The density of states near the Fermi level, density and volume per atom of 19 crystals of three elements are listed below. They were computed with CP2K 2026.2, using optB88-vdW.

| crystal | structure | DOS within 0.2 eV of the Fermi level (states/eV per atom) | density (g/cm³) | volume per atom (Å³) |
|---|---|---|---|---|
| HfTi4N5 | Immm | 0.4 | 7.3 | 10.1 |
| ZrW2N3 | P-3m1 | 0.5 | 12.8 | 10.8 |
| Si4GeC3 | P-43m | 0.1 | 3.5 | 12.9 |
| HfWC2 | P-6m2 | 0.3 | 12.1 | 13.3 |
| NbWC | R3m | 0.6 | 12.0 | 13.3 |
| ZrRu3C | Pm-3m | 0.3 | 9.7 | 13.9 |
| Al6CuRu2 | C2/m | 0.2 | 5.5 | 14.3 |
| Al4CuRu | Cmmm | 0.4 | 5.2 | 14.4 |
| TiSiGe | Fdd2 | 0.4 | 5.3 | 15.5 |
| Nb3W2Mo | P3m1 | 0.6 | 12.1 | 17.0 |
| TaWAs2 | Pmm2 | 0.4 | 12.4 | 17.2 |
| YPt2Sn | Heusler | 0.5 | 12.3 | 20.2 |
| Sc2AlAs3 | P-6m2 | 0.2 | 4.6 | 20.6 |
| PtSeS | I2_12_12_1 | 0.7 | 8.1 | 21.0 |
| HfWSe4 | Cm | 0.6 | 8.1 | 23.2 |
| CdPbS2 | P4/mmm | 0.1 | 6.5 | 24.5 |
| GeTeSe | P3m1 | 0.6 | 5.9 | 26.0 |
| SiGe2Sn | Fmm2 | 0.1 | 4.4 | 27.7 |
| NbWTe4 | P-6m2 | 0.5 | 7.8 | 28.0 |

At the top of the range in volume per atom stands NbWTe4, with 28.0 Å³. At the bottom stands HfTi4N5, with 10.1 Å³. For these crystals, the density and the volume per atom appear unrelated. Density is the mean atomic mass divided by the volume per atom. With mass in u and volume in Å³, the quotient is multiplied by 1.6605 to give g/cm³.